Calculated maximum shift of a host atom, defect formation energy and outward shift of the neighbours of point defects in crystals that contain nitrogen

Calculations with MACE-MPA-0 in MACE supply the maximum shift of a host atom, defect formation energy and outward shift of the neighbours of the 10 point defects in crystals that contain nitrogen gathered in the following table.

| crystal | crystal structure | defect | max. shift of a host atom (Å) | defect formation energy (eV) | mean outward shift of neighbours (Å) |
|---|---|---|---|---|---|
| AlN | wurtzite | N vacancy, +2.4% biaxial strain in the (0001) plane, cell of 47 atoms | 0.1 | 5.3 | −0.05 |
| CrMo3N4 | P-6m2 | Cr-on-Mo antisite (site 2 of 2), cell of 32 atoms | 0.1 | 0.1 | −0.05 |
| ScInN2 | P2/m | Sc-on-In antisite (site 2 of 2), cell of 24 atoms | 0.0 | −4.6 | −0.04 |
| GaAlN2 | P-4m2 | Ga-on-Al antisite, cell of 32 atoms | 0.1 | 1.9 | 0.05 |
| HfTi4N5 | R-3m | Ti vacancy (site 1 of 2), cell of 39 atoms | 0.1 | 3.5 | 0.06 |
| TaNbN2 | Imm2 | Ta vacancy, cell of 35 atoms | 0.1 | 1.9 | 0.07 |
| La3InN | Pm-3m | N vacancy, cell of 39 atoms | 0.1 | 3.5 | 0.13 |
| Sc4InN5 | R-3m | N vacancy (site 3 of 3), cell of 29 atoms | 0.1 | 3.6 | 0.14 |
| MgGeN2 | P3m1 | Mg-on-Ge antisite, cell of 36 atoms | 0.2 | 0.6 | 0.15 |
| AlBN2 | P3m1 | B vacancy, −1.6% biaxial strain in the (0001) plane, cell of 35 atoms | 0.4 | 3.9 | 0.30 |

In general, a larger maximum shift of a host atom goes together with a larger outward shift of the neighbours, though not in every case. One exception is the N vacancy in AlN: its maximum shift of a host atom is larger than that of the Sc-on-In antisite in ScInN2 (0.1 Å against 0.0 Å), yet its outward shift of the neighbours, −0.05 Å, is smaller than that of the Sc-on-In antisite in ScInN2, −0.04 Å. All defects considered here are neutral, with energies given for atoms exchanged with the pure elements.